Using LDA in CP2K 2026.2, I worked out the band gaps for 7 crystals of space group Fmm2, and these calculated values make up the table below. All structures had first been relaxed with HSE06, and these relaxed structures were then used for the calculations. The mean atomic mass in the table is not a calculated result, as it follows directly from the chemical formula.

| crystal | band gap (eV) | mean atomic mass (u) |
|---|---|---|
| Si3Ge4SnC8 | 1.6 | 37 |
| SiGe4Sn3C8 | 1.5 | 48 |
| Al6Ag2AsP3Te4 | 0.6 | 66 |
| MgAg2GeSe2S2 | 0.2 | 67 |
| ZnAg2GeSe2S2 | 0.0 | 72 |
| CdAg2GeSe2S2 | 0.0 | 78 |
| Ag2HgGeSe2S2 | 0.0 | 89 |

For the 4 crystals that contain sulfur, the average band gap comes to 0.1 eV, against 1.2 eV for the remaining crystals. Crystals whose band gap is larger mostly turn out to have a lower mean atomic mass.

As is usual for LDA, the band gaps obtained are likely to be smaller than measured ones.